# Results for crystals that contain iron: Fermi velocity and degree of spin polarisation near the Fermi level

We calculated the Fermi velocity and degree of spin polarisation near the Fermi level of 18 crystals that contain iron with r2SCAN+rVV10 in VASP 6.6.1 and give the results in the table. Before these calculations, the structures had been relaxed with rev-vdW-DF2. Mean atomic masses are given for comparison. They follow from the formula and are not an output of the calculations. Not all of these crystals are necessarily possible to make. The calculations do not settle that, and some exist only on paper.

```
crystal,structure,mean Fermi velocity (×10⁵ m/s),mean atomic mass (u),degree of spin polarisation (%)
FeCl2,R-3m,1.68,42,100
FeI2,CdI2 type,1.41,103,100
FeBr2,P-3m1,1.57,72,100
FeTe,P4/nmm,4.00,92,25
FeSe,NiAs type,3.07,67,43
Fe2AsI,R3m,2.33,78,36
FeCuTeSe,Pmm2,3.78,81,34
FeNiTeSe,Pmm2,2.49,80,24
FeCl2,P-3m1,1.67,42,100
FeCl2,fluorite,0.40,42,100
FeSe,rock salt,2.43,67,73
FeSe,wurtzite,3.05,67,39
FeCl2,CdI2 type,1.69,42,100
CdFeO2,P4/mmm,3.63,50,63
MnFeTeSe,Pmm2,3.49,79,3
FeI2,P-3m1,1.41,103,100
FeBr2,CdI2 type,1.59,72,100
Fe2PCl,P4mm,3.21,45,5
```

Taking only the 4 crystals that contain tellurium, the mean degree of spin polarisation near the Fermi level comes to 22 %, against 76 % for the remaining ones. The Fermi velocity and the degree of spin polarisation near the Fermi level tend to run against each other. A higher Fermi velocity usually comes with a lower degree of spin polarisation near the Fermi level. One case against the tendency: CdFeO2 has a Fermi velocity of 3.63 ×10⁵ m/s and FeNiTeSe one of 2.49 ×10⁵ m/s, but the degree of spin polarisation near the Fermi level of CdFeO2 (63 %) is higher than that of FeNiTeSe (24 %).